**Table of transverse speed of sound, Poisson's ratio and Young's modulus for crystals of space group P1**

Calculations with PET-MAD-S 1.6 in UPET 0.3.1 gave the transverse speed of sound, Poisson's ratio and Young's modulus of 19 crystals of space group P1. The table shows the results.

| crystal | transverse speed of sound (km/s) | Poisson's ratio | Young's modulus (GPa) |
|---|---|---|---|
| Cd12TeSeS10 | 1.8 | 0.376 | 42 |
| Mg2Zn2TeSeS2 | 2.4 | 0.326 | 57 |
| Zn2Cd3HgTe6 | 1.6 | 0.324 | 43 |
| AlIn5SbAs3P2 | 2.3 | 0.294 | 72 |
| Zn2Pb2SbAsP2 | 2.1 | 0.291 | 69 |
| Si2Ge3SnN8 | 4.5 | 0.290 | 272 |
| Si4Ge4Sn3Pb | 2.4 | 0.274 | 79 |
| In4Se5S | 1.6 | 0.274 | 34 |
| AlGa2InSb3P | 2.4 | 0.271 | 70 |
| Al2GaInSbAs3 | 2.6 | 0.269 | 83 |
| Zn2Sn2SbAsP2 | 2.5 | 0.261 | 84 |
| Zn2Ge2SbAsP2 | 2.8 | 0.252 | 99 |
| AlGa2As2P | 3.1 | 0.248 | 106 |
| Al2Ga4As3P3 | 3.2 | 0.247 | 109 |
| Mg4Si3GeN8 | 5.5 | 0.241 | 261 |
| Zn2Si2SbAsP2 | 3.2 | 0.239 | 111 |
| Be2SiSnSb3As | 2.7 | 0.235 | 94 |
| Si3SnSe7S | 1.9 | 0.233 | 37 |
| Si5C7 | 6.7 | 0.203 | 356 |

- Crystals with a higher Young's modulus mostly have a higher transverse speed of sound as well.
- Zn2Cd3HgTe6 and Si3SnSe7S break the pattern. The Young's modulus is 43 GPa for Zn2Cd3HgTe6 and 37 GPa for Si3SnSe7S. The transverse speed of sound is 1.6 km/s for Zn2Cd3HgTe6 and 1.9 km/s for Si3SnSe7S, so that of Zn2Cd3HgTe6 is lower.
- Along Zn2Si2SbAsP2 3.2 km/s, Zn2Ge2SbAsP2 2.8 km/s, Zn2Sn2SbAsP2 2.5 km/s, Zn2Pb2SbAsP2 2.1 km/s, only one element is replaced, each time by the next one down its group. Each step lowers the transverse speed of sound.